### Calculated work function and density of states near the Fermi level of films with (100) faces that contain nitrogen

Here we compare 6 films with (100) faces that contain nitrogen in terms of their work function and density of states near the Fermi level. The values were computed with PBE, using CP2K. The crystal structures had been relaxed beforehand with PBEsol.

| crystal | crystal structure | film | work function (eV) | DOS within 0.2 eV of the Fermi level (states/eV per atom) |
|---|---|---|---|---|
| Hf2Mo2CN(100) | Cmmm | 13.9 Å | 3.7 | 0.69 |
| Nb4N3(100) | I4/mmm | 10.9 Å | 3.2 | 0.46 |
| ZrHfN2(100) | Pmmn | 4.7 Å | 3.6 | 0.60 |
| ZrHfN(100) | Pmn2_1 | 6.5 Å | 3.2 | 0.87 |
| TiRuMo2N2(100) | Imm2 | 4.2 Å | 3.9 | 0.87 |
| Zr2Hf3TiN6(100) | C2/m | 14.2 Å | 3.1 | 0.45 |

Crystals with a higher density of states near the Fermi level mostly show a larger work function too, even if a few do not follow this pattern. The tendency breaks down for ZrHfN(100) and Hf2Mo2CN(100): ZrHfN(100) has the higher density of states near the Fermi level of the two (0.87 states/eV per atom against 0.69 states/eV per atom), yet its work function (3.2 eV) is smaller than that of Hf2Mo2CN(100) (3.7 eV).